## Values of Grüneisen parameter, maximum zone-centre phonon frequency without LO shift and minimum optical phonon frequency for elemental crystals

Calculations with r2SCAN, performed in VASP, provide the Grüneisen parameter, maximum zone-centre phonon frequency without LO shift and minimum optical phonon frequency of the 10 elemental crystals shown below.

```
crystal  structure  Grüneisen parameter at 300 K  max. phonon at Γ, no LO shift (cm⁻¹)  min. optical phonon at Γ (cm⁻¹)
Si            Cmcm                          0.32                                 536.5                               59
Sn            Cmcm                          0.49                                 205.0                               18
Ge        P4_2/mnm                          0.71                                 294.9                               53
Ge        P4_32_12                          0.73                                 287.6                               63
Te             R-3                          0.76                                 138.2                               61
Te          P3_121                          0.98                                 142.3                               82
Pd            R-3m                          2.37                                 193.0                               58
Rh        P6_3/mmc                          2.37                                 244.8                               91
Rh            R-3m                          2.38                                 229.4                              118
Ir            R-3m                          2.64                                 191.3                              100
```

In most cases, a crystal with a higher minimum optical phonon frequency than another also has the larger Grüneisen parameter of the two. The tendency does not hold for Ge (P4_32_12) and Pd: Ge (P4_32_12) has the higher minimum optical phonon frequency of the two, 63 cm⁻¹ against 58 cm⁻¹, but its Grüneisen parameter, 0.73, is smaller than that of Pd, 2.37. The largest Grüneisen parameter belongs to Ir (2.64), the smallest to Si (0.32).